### Table of gap between filled and empty levels and change in volume per atom for point defects in crystals that contain sulfur

This entry collects 11 point defects in crystals that contain sulfur. For each one I list the gap between filled and empty levels and change in volume per atom, calculated in the unnamed code at the HSE06 level.

| crystal | crystal structure | defect | gap between filled and empty levels (eV) | change in volume (%) |
|---|---|---|---|---|
| CdS | zinc blende | Ir-doped, cell of 32 atoms | 1.3 | −1.292 |
| Ag2HgSiS4 | I-42m | Ga-doped, cell of 32 atoms | 0.0 | −0.466 |
| ZnAg2SiS4 | Pc | In-doped, cell of 32 atoms | 0.5 | 2.375 |
| Y2CS | R-3m | Si-doped, cell of 28 atoms | 0.2 | 3.635 |
| PtS | P4_2/m | 12.5% Bi | 0.0 | 5.486 |
| BeCd3S4 | P-43m | Se-doped, cell of 32 atoms | 2.6 | 0.885 |
| Mg3Pb4Se4S3 | R3m | Sb-doped, cell of 42 atoms | 0.0 | 0.723 |
| GeS2 | Fdd2 | Se-doped, cell of 36 atoms | 3.4 | 0.455 |
| Zn3Cd2Se4S | R3m | Ga-doped, cell of 40 atoms | 0.0 | −0.169 |
| LaGaS2O | Pbcm | P-doped, cell of 40 atoms | 1.1 | 3.712 |
| CdAg2SiS4 | Pmn2_1 | Sb-doped, cell of 32 atoms | 0.6 | 3.016 |

I get the smallest change in volume per atom for Ir-doped CdS (−1.292 %) and the largest change in volume per atom for PtS with 12.5% Bi (5.486 %). The gap between filled and empty levels does not follow the change in volume per atom in any obvious way here.